We report calculated change in volume per atom and distance to the site's neighbours for 12 tin-doped crystals. Calculations used MACE-MPA-0 in MACE.

```
crystal,crystal structure,defect,change in volume (%),mean distance to neighbours (Å)
AlGaB3N5,R3m,"Sn-doped, cell of 40 atoms",2.746,1.9906
GaInCu2O4,Pmma,"Sn-doped, cell of 32 atoms",2.366,2.1265
Al5As3P2,R3m,"Sn-doped, cell of 30 atoms",1.717,2.6559
AlGaInP3,C2,"Sn-doped, cell of 36 atoms",1.237,2.5583
La2GaIn,P4/mmm,"Sn-doped, cell of 32 atoms",0.946,3.3369
Al2AsP,Cm,"Sn-doped, cell of 36 atoms",0.773,2.5793
ScSbO4,Cmmm,"Sn-doped, cell of 24 atoms",0.468,2.1029
In2AsN,R3m,"Sn-doped, cell of 28 atoms",0.436,2.2716
AlIn4As3P2,R3m,"Sn-doped, cell of 30 atoms",0.183,2.6628
AlB2Sb2As,P3m1,"Sn-doped, cell of 24 atoms",0.080,2.3662
Ga3SbAs2,P3m1,"Sn-doped, cell of 36 atoms",0.068,2.6124
LuGaO3,P6_3cm,"Sn-doped, cell of 30 atoms",-0.253,2.2417
```

Within this table, change in volume per atom does not follow distance to the site's neighbours in any evident way. Crystals that contain antimony (3 in total) show a mean change in volume per atom of 0.205 %, compared with 1.128 % for the others.